The following table covers 10 crystals of two elements. Their Poisson's ratio and formation energy are not measured values but results of MACE-MPA-0 calculations that I carried out with MACE 0.3.16.

| crystal | structure | Poisson's ratio | formation energy (eV/atom) |
|---|---|---|---|
| Ge7C | Amm2 | 0.308 | 0.280 |
| Cu7Mo6 | R-3m | 0.358 | 0.181 |
| Ru3Ge | P6_3/mmc | 0.399 | 0.052 |
| ReMo4 | C2/m | 0.338 | 0.029 |
| Cu3Sn | Pmmn | 0.352 | 0.005 |
| NbMo | P2/m | 0.377 | -0.059 |
| AlCo3 | Cu3Au type | 0.356 | -0.180 |
| TaRu3 | Cu3Au type | 0.303 | -0.189 |
| ZnNi | CsCl type | 0.374 | -0.241 |
| ThAl2 | P6/mmm | 0.223 | -0.447 |

Across this set, the Poisson's ratio gives no reliable indication of the formation energy.